Gap between filled and empty levels and maximum atomic spin moment of gallium vacancies

This file holds gap between filled and empty levels and maximum atomic spin moment for 6 gallium vacancies. The values come from HSE06 calculations run in the unnamed code. The structures used here come from an earlier relaxation with PBE.

```
crystal      crystal structure                                      defect  gap between filled and empty levels (eV)  max. spin moment of an atom (μB)
ScGa3O6                     Cm  Ga vacancy (site 1 of 3), cell of 29 atoms                                      1.27                             0.777
AlGaO3                     R32                Ga vacancy, cell of 39 atoms                                      0.94                             0.591
Sc2GaN3                   P3m1  Ga vacancy (site 1 of 2), cell of 35 atoms                                      0.79                             0.650
GaBO3                     R-3c                Ga vacancy, cell of 39 atoms                                      0.00                             0.254
Al2Ga3In3N8                 Cm  Ga vacancy (site 2 of 3), cell of 31 atoms                                      1.04                             0.589
GaAlP2                     R3m                Ga vacancy, cell of 27 atoms                                      0.62                             0.305
```

The maximum atomic spin moment is largest for the Ga vacancy in ScGa3O6 and smallest for the Ga vacancy in GaBO3. The values are 0.777 μB and 0.254 μB. Sorting by gap between filled and empty levels roughly sorts by maximum atomic spin moment too. Crystals with a larger gap between filled and empty levels mostly have a larger maximum atomic spin moment. One exception is the Ga vacancy in Al2Ga3In3N8. It has a larger gap between filled and empty levels than the Ga vacancy in Sc2GaN3 (1.04 eV against 0.79 eV), but its maximum atomic spin moment is smaller (0.589 μB against 0.650 μB).